# Point defects in crystals that contain hafnium and their change in volume per atom, distance to the site's neighbours and maximum gap near the Fermi level

We ran PBE calculations in GPAW 26.7.0 for 10 point defects in crystals that contain hafnium. The table shows the resulting change in volume per atom, distance to the site's neighbours and maximum gap near the Fermi level.

```
crystal    crystal structure                      defect  change in volume (%)  mean distance to neighbours (Å)  max. gap near the Fermi level (eV)
HfSnS4                  Imma  Br-doped, cell of 24 atoms                   2.8                             2.92                                0.40
Ca2ZrHfS6                 R3  Se-doped, cell of 30 atoms                   0.8                             2.84                                1.51
Hf3N4                  I-43d   S-doped, cell of 28 atoms                   4.2                             2.56                                1.07
MgHfAl2O6               Imm2  Bi-doped, cell of 40 atoms                   2.9                             2.47                                2.80
HfO2                  rutile                     6.25% F                   1.0                             2.28                                3.91
Zr3HfO8                 Pmm2                     6.25% F                   0.3                             2.20                                3.35
Hf2SiGeO8                I-4  Ta-doped, cell of 24 atoms                  -0.8                             2.19                                3.49
HfGeO4                P6_3mc  Bi-doped, cell of 36 atoms                   3.5                             2.09                                3.14
HfZnF6                 Fm-3m  Al-doped, cell of 32 atoms                  -6.9                             1.86                                5.97
ZrHfSi2O8              I-4m2                      25% Al                   1.7                             1.76                                4.93
```

The distance to the site's neighbours is largest for Br-doped HfSnS4 (2.92 Å) and smallest for ZrHfSi2O8 with 25% Al (1.76 Å). As a rule, a larger maximum gap near the Fermi level comes with a smaller distance to the site's neighbours. There may be exceptions. The trend is not strict. For HfO2 with 6.25% F the maximum gap near the Fermi level is 3.91 eV, for Bi-doped HfGeO4 it is 3.14 eV. So HfO2 with 6.25% F has the larger maximum gap near the Fermi level. But the distance to the site's neighbours of HfO2 with 6.25% F (2.28 Å) is larger than that of Bi-doped HfGeO4 (2.09 Å). Of the crystals listed, 6 contain oxygen. Their distance to the site's neighbours averages 2.17 Å, against 2.54 Å for the others.